The table lists the formation energy, bulk modulus and shear modulus of 11 crystals that contain sulfur, calculated with SevenNet-l3i5 in SevenNet 0.13.0.

| crystal | structure | formation energy (eV/atom) | bulk modulus (GPa) | shear modulus (GPa) |
|---|---|---|---|---|
| LiAuS2 | P-1 | −0.4057 | 16.2 | 7 |
| Cd5Se4S | R3m | −0.6303 | 46.4 | 14 |
| Zn2Hg2TeSe2S | P3m1 | −0.3726 | 44.7 | 15 |
| Sn5Te2S3 | R-3m | −0.3478 | 49.6 | 17 |
| Zn7HgSe7S | Pm | −0.6401 | 55.6 | 20 |
| Zn4TeSeS2 | P-4m2 | −0.6680 | 59.3 | 21 |
| Pb2SeS | R-3m | −0.5524 | 48.3 | 23 |
| K2TaNbS6 | P4/mmm | −0.9578 | 75.2 | 32 |
| LaSc2S3 | Immm | −1.9459 | 96.4 | 35 |
| HfTiS4 | P2_12_12 | −1.3042 | 77.2 | 35 |
| La2HS2F | P-6m2 | −2.3465 | 78.5 | 36 |

A higher formation energy generally goes with a lower bulk modulus in this set. The tendency does not hold for Sn5Te2S3 relative to LiAuS2: with −0.3478 eV/atom against −0.4057 eV/atom, Sn5Te2S3 has the higher formation energy, but its bulk modulus of 49.6 GPa is higher than that of LiAuS2, 16.2 GPa. Averaged over the 5 crystals that contain selenium, the formation energy is −0.5727 eV/atom. For the remaining crystals, the mean is −1.2180 eV/atom. The lowest formation energy in the table is that of La2HS2F (−2.3465 eV/atom), and the highest formation energy is that of Sn5Te2S3 (−0.3478 eV/atom).